For 10 crystals of three elements, the table gives the density, shear modulus and mean nearest-neighbour distance as we calculate them with SevenNet-l3i5, using SevenNet. Unlike the other columns, the mean atomic mass follows directly from the formula.

```
crystal          mean atomic mass (u)  density (g/cm³)  shear modulus (GPa)  mean nearest-neighbour distance (Å)
V4CrN5 (I4/m)                    32.6              6.1                63.54                                1.970
TiMoC (R3m)                      51.9              6.8                61.74                                2.103
MnSnO3 (R3c)                     44.3              6.0                60.36                                2.088
Co2AsP (Pmn2_1)                  55.9              7.5                56.95                                2.271
Zr3Hf3O2 (C2)                   105.1              9.7                45.89                                2.255
Y3AlN4 (Pm)                      43.7              4.6                44.70                                2.107
ZrCo6Mo (Pmm2)                   67.6              9.0                41.91                                2.460
Ni3AuSn4 (P2/m)                 106.0              9.3                26.22                                2.584
Sn2SeS (P4/mmm)                  87.1              5.5                22.06                                2.975
ZnIn2S4 (I-4)                    60.5              4.0                16.75                                2.411
```

The shear modulus is highest for V4CrN5, at 63.54 GPa, and lowest for ZnIn2S4, at 16.75 GPa. We see mean nearest-neighbour distance and shear modulus move in opposite directions in most rows: a crystal with a larger mean nearest-neighbour distance usually has a lower shear modulus. The tendency does not hold for Co2AsP and Y3AlN4. Although Co2AsP has the larger mean nearest-neighbour distance of the two, 2.271 Å against 2.107 Å, its shear modulus of 56.95 GPa is higher than the 44.70 GPa of Y3AlN4.